# Calculated mean nearest-neighbour distance and ionisation energy for films that contain selenium

The values in the following table, the mean nearest-neighbour distance and ionisation energy of 14 films that contain selenium, were obtained from r2SCAN calculations in VASP.

```
crystal,crystal structure,film,mean nearest-neighbour distance (Å),ionisation energy (eV)
CdSeO4(100),Pmn2_1,13.1 Å,1.751,8.25
ThSeO(100),P4/nmm,4.0 Å,2.536,6.32
MgCdSeS(11-20),P3m1,12.5 Å,2.485,6.17
ZnHgSe2(11-20),P3m1,4.1 Å,2.429,6.06
ZnSe(10-10),wurtzite,14.0 Å,2.411,5.94
ZnCdSeS(010),Pmc2_1,14.1 Å,2.418,5.89
ZnHgTeSe(11-20),P3m1,4.3 Å,2.478,5.87
AlCdAsSe(11-20),R3m,8.2 Å,2.457,5.86
CsYHgSe3(110),Cmcm,12.2 Å,2.821,5.37
Cd2TeSe(100),P4/nmm,8.3 Å,2.644,5.07
Ge2SnTe2Se(11-20),P3m1,6.3 Å,2.642,5.07
MgSnPbSe3(11-20),P3m1,8.3 Å,2.689,4.96
Sn3TeSeS(11-20),P3m1,4.2 Å,2.729,4.94
PbSe(001),rock salt,6.2 Å,2.796,4.60
```

On the whole, the ionisation energy is lower where the mean nearest-neighbour distance is larger, although the rule is not strict. One exception is ThSeO(100), which has a larger mean nearest-neighbour distance than ZnCdSeS(010) (2.536 Å against 2.418 Å) but a higher ionisation energy (6.32 eV against 5.89 eV). CsYHgSe3(110) and MgSnPbSe3(11-20) likewise break the trend: CsYHgSe3(110) has the larger mean nearest-neighbour distance (2.821 Å against 2.689 Å), yet its ionisation energy of 5.37 eV is higher than the 4.96 eV found for MgSnPbSe3(11-20).